### Computed outward shift of the neighbours, defect formation energy and maximum shift of a host atom for point defects in crystals that contain carbon

For 7 point defects in crystals that contain carbon, the table lists the outward shift of the neighbours, defect formation energy and maximum shift of a host atom as computed with MACE-MPA-0. I ran all calculations in MACE 0.3.16.

```
crystal    crystal structure                                                                                defect  mean outward shift of neighbours (Å)  defect formation energy (eV)  max. shift of a host atom (Å)
SiPbC2                  P3m1                                            Pb vacancy (site 1 of 2), cell of 31 atoms                                 -1.50                          -5.5                          2.884
SiC                      R3m                                      Si-on-C antisite (site 3 of 5), cell of 40 atoms                                  0.25                           3.8                          0.304
Si3GeSnC3               P3m1                                                   Si-on-Sn antisite, cell of 32 atoms                                 -0.22                          -1.9                          0.273
GeC                   P6_3mc                                            Ge vacancy (site 2 of 2), cell of 31 atoms                                  0.17                           4.8                          0.210
Al4C3                   C2/m  C vacancy (6-fold site), +1.2% biaxial strain in the (11-20) plane, cell of 27 atoms                                  0.05                           1.2                          0.080
ZrTaC2                P4/mmm                                                          Zr vacancy, cell of 31 atoms                                  0.02                           6.4                          0.073
Nb2C                    Pnma                                                           C vacancy, cell of 23 atoms                                  0.01                           2.3                          0.045
```

In general, the outward shift of the neighbours is larger where the defect formation energy is higher, although the trend is not strict. An exception: the Zr vacancy in ZrTaC2 has a higher defect formation energy than the Si-on-C antisite in SiC (6.4 eV against 3.8 eV), yet its outward shift of the neighbours of 0.02 Å is smaller than the 0.25 Å of the Si-on-C antisite in SiC.

Defect energies are given for neutral defects, with atoms exchanged with the pure elements.